### Mean nearest-neighbour distance and surface energy of films with (010) faces

For 8 films with (010) faces, the table gives the mean nearest-neighbour distance and surface energy as calculated with AM05. The calculations were run in SIESTA.

<table>
<tr><th>crystal</th><th>crystal structure</th><th>film</th><th>mean nearest-neighbour distance (Å)</th><th>surface energy (J/m²)</th></tr>
<tr><td>MgCd2HgSe4(010)</td><td>Cm</td><td>6.4 Å</td><td>2.606</td><td>0.343</td></tr>
<tr><td>Si3Sn2C(010)</td><td>Imm2</td><td>11.8 Å</td><td>2.244</td><td>1.069</td></tr>
<tr><td>NiSi(010)</td><td>Pmmn</td><td>9.8 Å</td><td>2.315</td><td>2.127</td></tr>
<tr><td>MgZn3O4(010)</td><td>Amm2</td><td>11.7 Å</td><td>1.918</td><td>2.989</td></tr>
<tr><td>NiCu2Sn(010)</td><td>P2_1/m</td><td>4.3 Å</td><td>2.512</td><td>1.432</td></tr>
<tr><td>TaNb(010)</td><td>Cmme</td><td>9.4 Å</td><td>2.751</td><td>2.585</td></tr>
<tr><td>PtSi(010)</td><td>Pnma</td><td>5.5 Å</td><td>2.387</td><td>1.807</td></tr>
<tr><td>Ta2O5(010)</td><td>Cmmm</td><td>6.6 Å</td><td>1.923</td><td>0.746</td></tr>
</table>

The mean nearest-neighbour distance does not follow the surface energy in any obvious pattern here.